Calculated volume per atom and formation energy of crystals of three elements

This table collects calculated volume per atom and formation energy for 18 crystals of three elements, obtained with PET-OMat-S as implemented in UPET.

| crystal | structure | volume per atom (Å³) | formation energy (eV/atom) |
|---|---|---|---|
| CdSnTe3 | R3m | 30.787 | -0.186 |
| LaCuPb | P6_3/mmc | 25.817 | -0.414 |
| Zr4Hf3N7 | C2/m | 11.931 | -1.818 |
| Mn3Co3Pt2 | P-4m2 | 12.651 | -0.089 |
| AlNi2As | Pmn2_1 | 13.423 | -0.396 |
| Cr4GaS8 | F-43m | 18.669 | -0.699 |
| KSnH3 | cubic perovskite | 16.684 | 0.093 |
| Zr2VC3 | Immm | 11.714 | -0.645 |
| MgPb2S3 | P-3m1 | 23.857 | -0.793 |
| Ti5VC6 | C2/m | 9.974 | -0.814 |
| CaZn2N2 | P2/m | 13.926 | -0.199 |
| FeNiB2 | Pmc2_1 | 7.921 | -0.299 |
| AlIn3N4 | Cm | 14.585 | -0.276 |
| VNCl | Cmmm | 13.757 | -0.665 |
| CsHgCl3 | cubic perovskite | 31.490 | -1.336 |
| Al5GaIn2 | Fmmm | 19.797 | 0.121 |
| Si2GeC5 | Cm | 9.625 | 0.262 |
| SrCdP | P-6m2 | 26.148 | -0.552 |

The volume per atom ranges from 7.921 Å³ for FeNiB2 to 31.490 Å³ for CsHgCl3. Sorting the entries by formation energy gives no recognizable pattern in the volume per atom. Split by whether they contain carbon, the crystals give mean values of volume per atom of 10.438 Å³ for the 3 that do and 18.763 Å³ for those that do not.